**Results for crystals that contain tellurium: mean nearest-neighbour distances**

For 18 crystals that contain tellurium, the mean nearest-neighbour distances were calculated with PBE+D3(BJ) using VASP 6.6.1, and the results are collected in the table below. The calculations do not produce the mean atomic mass, which is determined by the formula of each crystal.

| crystal | structure | mean atomic mass (u) | mean nearest-neighbour distance (Å) |
|---|---|---|---|
| Zr4Te3S5 | Pm | 75.67 | 2.6292 |
| Mo4TeSe4S3 | P3m1 | 76.96 | 2.4833 |
| ZrTi3Te2Se6 | Pm | 80.32 | 2.5943 |
| MoTeS | R3m | 85.20 | 2.5155 |
| Ga3In9TeSe9S2 | P31m | 89.38 | 2.6017 |
| InTeCl | P6_3mc | 92.62 | 2.8489 |
| ZrWTe2S2 | P-6m2 | 99.06 | 2.6898 |
| Sc2Sb2Te5Se | R3m | 105.04 | 2.8912 |
| WMoTeSe3 | P2/m | 107.38 | 2.5606 |
| TiPtTe3S | Pm | 109.63 | 2.5491 |
| ZrTi2SnTe8 | C2/m | 110.54 | 2.7951 |
| Sb3AsTe4Se2 | R3m | 110.85 | 2.9121 |
| InSbTe3 | Cm | 123.88 | 2.9737 |
| Pt2Te2SeS | P3m1 | 126.07 | 2.5770 |
| HfTe5 | Cmcm | 136.08 | 2.8950 |
| Bi2TeSe | P3m1 | 156.13 | 3.0170 |
| Bi2Te3 | C2/m | 160.15 | 3.0989 |
| PbBi6Te10 | R-3m | 161.00 | 3.1151 |

- Of the crystals listed, PbBi6Te10 has the largest mean nearest-neighbour distance (3.1151 Å) and Mo4TeSe4S3 the smallest (2.4833 Å).
- Crystals with a higher mean atomic mass generally have a larger mean nearest-neighbour distance as well, although the trend is not without exceptions.
- For Pt2Te2SeS and InTeCl the pattern is reversed: Pt2Te2SeS has the higher mean atomic mass (126.07 u vs 92.62 u) but the smaller mean nearest-neighbour distance (2.5770 Å vs 2.8489 Å).
- The comparison of TiPtTe3S with Zr4Te3S5 also runs counter to the trend. With 109.63 u, TiPtTe3S has the higher mean atomic mass (the value for Zr4Te3S5 is 75.67 u), but its mean nearest-neighbour distance of 2.5491 Å is smaller than the 2.6292 Å obtained for Zr4Te3S5.